**Calculated ionisation energy, electron affinity and minimum direct gap across films that contain antimony**

This table gives the ionisation energy, electron affinity and minimum direct gap of 10 films that contain antimony. Every value was computed with LDA using CP2K 2026.2. Structures used here were relaxed beforehand with PBE.

```
crystal              crystal structure    film  ionisation energy (eV)  electron affinity (eV)  minimum direct gap (eV)
GaInSbAs(100)                     Pmm2  15.3 Å                   4.663                    4.46                    0.206
Al3Ga3Bi2SbAs3(010)                 Cm   6.4 Å                   4.951                    4.76                    0.307
InSb(110)                  zinc blende  14.1 Å                   4.679                    4.34                    0.337
GaIn3Sb4(010)                       Cm   6.9 Å                   4.796                    4.57                    0.415
BiSb3Te4Se2(010)                    Cm   6.3 Å                   5.082                    4.49                    0.588
Al3Ga2InSb6(100)                    C2  20.0 Å                   4.823                    4.29                    0.641
In5Sb3As2(100)                   I-4m2   4.6 Å                   4.978                    4.17                    0.811
Al3SbAsP(11-20)                   P3m1   8.2 Å                   5.274                    4.35                    1.162
InAlSb2(11-20)                    P3m1   9.1 Å                   5.070                    4.06                    1.232
Al2SbP(11-20)                      R3m   4.1 Å                   5.705                    3.86                    1.917
```

At 4.76 eV, the electron affinity of Al3Ga3Bi2SbAs3(010) is the largest listed. Al2SbP(11-20) sits at the other end with 3.86 eV. In general, a larger electron affinity goes with a smaller minimum direct gap in this table. For GaIn3Sb4(010) (electron affinity 4.57 eV, minimum direct gap 0.415 eV) and GaInSbAs(100) (electron affinity 4.46 eV, minimum direct gap 0.206 eV), the tendency fails: the larger electron affinity belongs to GaIn3Sb4(010), yet its minimum direct gap is larger.